**Table of elastic constant C12 and shear modulus for crystals that contain selenium**

This table collects calculated elastic constant C12 and shear modulus for 15 crystals that contain selenium. The method throughout is Stillinger-Weber, and the program is LAMMPS. Unlike the other columns, the mean atomic mass was not calculated but simply taken from the formula.

| crystal | structure | C12 (GPa) | mean atomic mass (u) | shear modulus (GPa) |
|---|---|---|---|---|
| Zn5SeS4 | R3m | 64 | 53 | 27.11 |
| Zn6Cd2Se3S5 | P3m1 | 55 | 63 | 33.37 |
| Cd7SeS6 | R3m | 34 | 76 | 39.86 |
| Zn4TeSe3 | R3m | 63 | 78 | 31.89 |
| Zn4Te2SeS | P3m1 | 75 | 78 | 34.70 |
| Zn5Te3Se2 | I-4m2 | 45 | 87 | 29.02 |
| Zn3HgSe4 | P3m1 | 47 | 89 | 25.20 |
| Zn4Te3Se | P3m1 | 50 | 90 | 25.83 |
| Zn6Te5Se | P-4m2 | 38 | 92 | 22.91 |
| Cd2HgSe2S | P3m1 | 36 | 103 | 28.87 |
| ZnHgSe2 | P3m1 | 47 | 106 | 22.79 |
| Cd5Te4Se | I-4m2 | 25 | 115 | 21.51 |
| HgCdSe2 | R3m | 36 | 118 | 24.60 |
| Hg2SeS | P-4m2 | 39 | 128 | 21.27 |
| Hg5TeSe4 | I-4m2 | 33 | 145 | 17.22 |

Broadly, the shear modulus moves against the mean atomic mass: a higher mean atomic mass mostly goes with a lower shear modulus. Compare Zn4Te2SeS with Zn5SeS4: the mean atomic mass of Zn4Te2SeS is higher (78 u against 53 u), while its shear modulus is higher (34.70 GPa against 27.11 GPa). This runs against the tendency. Of the crystals listed, 6 contain sulfur. Their mean shear modulus is 30.86 GPa, while that of the others is 24.55 GPa.